We consider 10 gallium-doped crystals. Their distance to the site's neighbours and gap between filled and empty levels were calculated at the r2SCAN level with the unnamed code and are listed in the table.

| crystal | crystal structure | defect | mean distance to neighbours (Å) | gap between filled and empty levels (eV) |
|---|---|---|---|---|
| Y3InN4 | I4/mmm | Ga-doped, cell of 32 atoms | 2.439 | 1.3 |
| InSe | – | Ga-doped, sheet, cell of 32 atoms | 2.525 | 2.0 |
| CdTe | wurtzite | Ga-doped, cell of 36 atoms | 2.798 | 0.0 |
| AlAgTe2 | I-42d | Ga-doped, cell of 32 atoms | 2.643 | 1.5 |
| Sc6TeO12 | R-3 | Ga-doped, cell of 38 atoms | 2.070 | 4.2 |
| Ge2SnO6 | C2/c | Ga-doped, cell of 36 atoms | 1.993 | 0.0 |
| BaSc2Se4O12 | P-1 | Ga-doped, cell of 38 atoms | 1.763 | 0.1 |
| ZnCd3Te2S2 | Cmm2 | Ga-doped, cell of 32 atoms | 2.535 | 0.0 |
| HgZnTe2 | R3m | Ga-doped, cell of 28 atoms | 2.802 | 0.0 |
| Mg3ZnO4 | P2/m | Ga-doped, cell of 32 atoms | 2.108 | 0.0 |

Sorting the crystals by distance to the site's neighbours does not bring any clear order into their gaps between filled and empty levels. Ga-doped Sc6TeO12 and Ga-doped Mg3ZnO4 have nearly the same distance to the site's neighbours, 2.070 Å and 2.108 Å, but clearly different gaps between filled and empty levels, 4.2 eV and 0.0 eV.